We look at 9 films with (11-20) faces in this table. The columns hold the band gap, ionisation energy and electron affinity. Every value was calculated with VASP 6.6.1 using PBE.

```
crystal            crystal structure    film  band gap (eV)  ionisation energy (eV)  electron affinity (eV)
Al5P3N2(11-20)                   R3m   7.2 Å          1.595                    5.45                    3.85
HgCdSe2(11-20)                  P3m1   4.4 Å          1.714                    5.71                    3.99
ScCuTe2(11-20)                  P3m1   4.2 Å          1.090                    5.09                    4.00
Ga2In3As4P(11-20)                R3m   8.4 Å          0.970                    4.99                    4.02
BiSb(11-20)                      R3m   6.7 Å          0.259                    4.57                    4.31
In5SbAsP3(11-20)                 R3m   6.5 Å          0.614                    5.02                    4.41
LiGaSe2(11-20)                   R3m  10.1 Å          1.017                    5.60                    4.58
In4P3N(11-20)                    R3m  10.2 Å          0.524                    5.12                    4.60
MgZn2HgO4(11-20)                P3m1   6.7 Å          1.018                    5.72                    4.71
```

In this set, MgZn2HgO4(11-20) has the highest ionisation energy: 5.72 eV. BiSb(11-20) lies at the other end, with 4.57 eV. There is a trend here. As the band gap goes up, the ionisation energy tends to go up too. Expect some exceptions. Here is a case that breaks the rule. Al5P3N2(11-20) has a band gap of 1.595 eV, MgZn2HgO4(11-20) one of 1.018 eV. So the band gap is larger for Al5P3N2(11-20). Its ionisation energy is 5.45 eV, though, and that is lower than 5.72 eV for MgZn2HgO4(11-20).